**Calculated defect formation energy, maximum shift of a host atom and outward shift of the neighbours of point defects in crystals that contain boron**

The table lists the defect formation energy, maximum shift of a host atom and outward shift of the neighbours of 7 point defects in crystals that contain boron, calculated with SevenNet-l3i5 in SevenNet.

| crystal | crystal structure | defect | defect formation energy (eV) | max. shift of a host atom (Å) | mean outward shift of neighbours (Å) |
|---|---|---|---|---|---|
| BPO4 | I-4 | P vacancy, cell of 29 atoms | 15.2 | 0.15 | −0.04 |
| NaMgBO3 | C2/c | B vacancy, cell of 35 atoms | 10.1 | 0.69 | 0.03 |
| AlB3P4 | P-4m2 | P vacancy (next to 2 B), cell of 31 atoms | 2.8 | 0.39 | 0.05 |
| B6P | R-3m | B vacancy (next to 5 B and 1 P), cell of 27 atoms | 2.8 | 0.11 | −0.04 |
| MgScB4 | Pmmm | Mg vacancy, cell of 23 atoms | 2.3 | 0.07 | 0.02 |
| Al3GaB2N6 | Cm | Ga-on-Al antisite (site 1 of 3), cell of 36 atoms | 1.9 | 0.06 | 0.05 |
| CeB6 | Pm-3m | B vacancy, cell of 27 atoms | 1.7 | 0.04 | −0.01 |

A higher defect formation energy generally goes with a larger maximum shift of a host atom. An exception: the P vacancy in BPO4, with a higher defect formation energy than the B vacancy in NaMgBO3 (15.2 eV against 10.1 eV), has a maximum shift of a host atom of 0.15 Å, which is smaller than the 0.69 Å of the B vacancy in NaMgBO3. In the table, the P vacancy in BPO4 has the highest defect formation energy, at 15.2 eV, and the B vacancy in CeB6 has the lowest defect formation energy, at 1.7 eV. The energies listed are those of neutral defects, where atoms are exchanged with the pure elements.